**Calculated effective electron mass and band gap across crystals of space group Cm**

Using the unnamed code with r2SCAN+rVV10, we calculated the effective electron mass and band gap of 8 crystals of space group Cm, and the results are collected in the table. Prior to these calculations, PBE was used to relax the structures. Values of mean atomic mass follow from the formula alone.

```
crystal      electron mass (mₑ)  mean atomic mass (u)  band gap (eV)
ScZn2Al3O8                 0.39                  27.5           3.30
Zn2Al3GaO8                 0.32                  29.2           2.71
Sc2AlGaInN5                0.57                  37.1           2.16
SiGeSnN4                   0.19                  39.4           1.52
Ga3In3B2N8                 0.15                  43.0           0.43
AlGa3In3BN8                0.14                  44.0           0.94
Al2Ga3In3N8                0.14                  45.0           1.08
ZnSnBi2O6                  0.57                  69.8           2.19
```

Crystals that contain oxygen, 3 in all, reach a mean effective electron mass of 0.43 mₑ. The remaining ones come to 0.24 mₑ. In general, a larger effective electron mass goes with a larger band gap in this table. For Sc2AlGaInN5 (effective electron mass 0.57 mₑ, band gap 2.16 eV) and Zn2Al3GaO8 (effective electron mass 0.32 mₑ, band gap 2.71 eV), the tendency fails: the larger effective electron mass belongs to Sc2AlGaInN5, yet its band gap is smaller.